### Calculated distance to the site's neighbours and change in volume per atom of sulfur-doped crystals that contain germanium

Listed here are 12 sulfur-doped crystals that contain germanium with their distance to the site's neighbours and change in volume per atom, calculated at the PBEsol level using GPAW.

\begin{tabular}{lrrrr}
\hline
crystal & crystal structure & defect & mean distance to neighbours (Å) & change in volume (\%) \\
\hline
Si4Ge3C & Amm2 & S-doped, cell of 32 atoms & 2.67 & 3.352 \\
Ge3N4 & P31c & S-doped, cell of 28 atoms & 2.35 & 2.642 \\
Be2SiGeAs4 & I-4 & S-doped, cell of 32 atoms & 2.30 & -0.621 \\
SiGe5N8 & I-4 & S-doped, cell of 28 atoms & 2.27 & 4.687 \\
Sc2Ge3Te3Se3 & C2/m & S-doped, cell of 33 atoms & 2.78 & -0.690 \\
Ge2SnTe2Se & P3m1 & S-doped, cell of 24 atoms & 2.87 & -0.760 \\
GeO2 & I4\_1/amd & S-doped, cell of 30 atoms & 2.22 & 3.846 \\
GeTe & R3m & S-doped, cell of 32 atoms & 2.88 & -1.113 \\
Si2GeN4 & Pm & S-doped, cell of 28 atoms & 2.27 & 2.384 \\
Ge & P6\_3/mmc & S-doped, cell of 32 atoms & 2.54 & 0.495 \\
Si3Ge3N8 & Pm & S-doped, cell of 28 atoms & 2.19 & 4.501 \\
Si5GeN8 & I-4 & S-doped, cell of 28 atoms & 2.20 & 4.618 \\
\hline
\end{tabular}

A larger change in volume per atom usually goes with a smaller distance to the site's neighbours in this table. Compared with S-doped Be2SiGeAs4, S-doped Si4Ge3C has a larger change in volume per atom, 3.352 % against -0.621 %. Its distance to the site's neighbours, however, is larger: 2.67 Å for S-doped Si4Ge3C and 2.30 Å for S-doped Be2SiGeAs4.